The table holds 10 crystals of three elements. It lists their density and mean nearest-neighbour distance. VASP was used to compute these with SOGGA11. The mean atomic mass is a property of the formula. The calculations do not produce it.

| crystal | density (g/cm³) | mean nearest-neighbour distance (Å) | mean atomic mass (u) |
|---|---|---|---|
| CoPtO2 (R-3m) | 11.7 | 1.920 | 71.5 |
| Lu2BiN (P4/nmm) | 10.6 | 2.473 | 143.2 |
| InFe6Pb5 (Imm2) | 10.2 | 2.742 | 123.8 |
| NiPdB (P4/nbm) | 9.0 | 2.157 | 58.6 |
| Lu2BiAs (P4/nmm) | 8.4 | 2.803 | 158.5 |
| V3MoN4 (P-6m2) | 7.1 | 2.088 | 38.1 |
| Ti3SbO2 (P-3m1) | 6.2 | 2.286 | 49.6 |
| CrSbO3 (R3c) | 5.9 | 2.004 | 44.4 |
| SiGe4Sn3 (P-43m) | 5.3 | 2.510 | 84.3 |
| Si3Ge4Sn (P-43m) | 4.5 | 2.439 | 61.7 |

The mean nearest-neighbour distance ranges from 1.920 Å to 2.803 Å. The low end is CoPtO2. The high end is Lu2BiAs. Crystals with a higher mean atomic mass mostly have a larger mean nearest-neighbour distance as well. This is a tendency, not a strict rule. CoPtO2 and Ti3SbO2 go against this tendency. CoPtO2 has the higher mean atomic mass, 71.5 u against 49.6 u. Yet its mean nearest-neighbour distance is smaller, 1.920 Å against 2.286 Å.